## Calculated lattice parameter a and formation energy for crystals of space group P3m1

Listed here are 9 crystals of space group P3m1 together with their lattice parameter a and formation energy, which were obtained from revPBE calculations in Quantum ESPRESSO.

| crystal | a (Å) | formation energy (eV/atom) |
|---|---|---|
| LaYO3 | 3.8251 | -3.2812 |
| LaLuO3 | 3.7693 | -3.3048 |
| LuYO3 | 3.6210 | -3.3961 |
| YInO3 | 3.5943 | -2.2733 |
| Hf2NbC2N | 3.2459 | -1.0373 |
| Hf2TiC2N | 3.2164 | -1.1691 |
| TiNbCN | 3.0686 | -0.7460 |
| NbMoCN | 2.9427 | -0.3675 |
| NbWCN | 2.9359 | -0.3289 |

Among these crystals, LaYO3 has the largest lattice parameter a, 3.8251 Å, and NbWCN the smallest lattice parameter a, 2.9359 Å. In most cases, a higher formation energy goes together with a smaller lattice parameter a. Compared with LuYO3, LaYO3 has a higher formation energy (-3.2812 eV/atom vs. -3.3961 eV/atom) and still a larger lattice parameter a (3.8251 Å vs. 3.6210 Å), contrary to the trend. A mean lattice parameter a of 3.7024 Å is found for the 4 entries that contain oxygen, while the remaining entries give 3.0819 Å.